**Band gap and ionisation energy for films with (010) faces**

The table lists band gap and ionisation energy for 8 films with (010) faces, calculated with PBEsol in VASP.

```
crystal            crystal structure                     film  band gap (eV)  ionisation energy (eV)
Ga3InAs2P2(010)                   Cm                    4.0 Å            1.6                   5.347
AlAuAsBr(010)                     Cc                   22.8 Å            1.6                   5.201
Ca2Si2As3Br3(010)                 Cm                    6.2 Å            1.4                   5.334
MgCdSnO4(010)                      –  10 Å, Mg at the surface            1.4                   6.573
In4SbAsP2(010)                    Cm                    8.6 Å            1.0                   4.969
Ga5SbAs4(010)                     Cm                    8.2 Å            0.8                   4.864
Ge5Te4S(010)                      Cm                    4.1 Å            0.5                   4.565
Ga3In2As5(010)                    Cm                    6.2 Å            0.2                   4.969
```

Of all crystals here, MgCdSnO4(010) has the highest ionisation energy and Ge5Te4S(010) the lowest. The band gap and the ionisation energy tend to rise together: a larger band gap mostly comes with a higher ionisation energy. Compare AlAuAsBr(010) and MgCdSnO4(010): the band gap is larger for AlAuAsBr(010) (1.6 eV, against 1.4 eV), but the ionisation energy is lower (5.201 eV, against 6.573 eV).